The table below lists the substitution energy, change in volume per atom and distance to the site's neighbours of 12 point defects in crystals that contain selenium, as calculated with MACE-MPA-0 in MACE 0.3.16.

```
crystal        crystal structure                      defect  substitution energy (eV)  change in volume (%)  mean distance to neighbours (Å)
Cu2ZnSnSe4                 I-42m  Ni-doped, cell of 32 atoms                       0.5                 -0.75                            2.364
PdSe2                       Pa-3  Au-doped, cell of 24 atoms                       0.9                  2.07                            2.743
MgAlInSe4                    I-4  Ge-doped, cell of 56 atoms                       1.9                 -0.19                            2.429
Mg6TeSe3S2                  P3m1  Cl-doped, cell of 48 atoms                       0.0                 -0.55                            2.812
MnSe                   NiAs type  Au-doped, cell of 36 atoms                       0.9                  0.53                            2.831
Zn2CdSeS2                   P3m1  Au-doped, cell of 24 atoms                       1.9                  1.42                            2.574
AlAgSe2                    I-42d  Sn-doped, cell of 32 atoms                       1.7                  2.20                            2.716
Zn3Hg3Te2Se3S               P31m  Ga-doped, cell of 36 atoms                       0.4                  0.56                            2.582
NaLaSeO                      R3m  As-doped, cell of 52 atoms                       2.4                  0.34                            2.877
NiAsSe                     P2_13   N-doped, cell of 24 atoms                       3.0                 -2.97                            2.180
Mg2ZnCdSe4                 I-42m   S-doped, cell of 32 atoms                      -0.2                 -0.90                            2.502
Na3SbSeS3                    R3m  Mo-doped, cell of 32 atoms                      -0.7                 -1.50                            2.266
```

For these crystals, knowing the change in volume per atom tells us little about the substitution energy. The substitution energy is highest for N-doped NiAsSe, which reaches 3.0 eV, and lowest for Mo-doped Na3SbSeS3, which has -0.7 eV.

We treat the defects as neutral and give their energies for the exchange of atoms with the pure elements.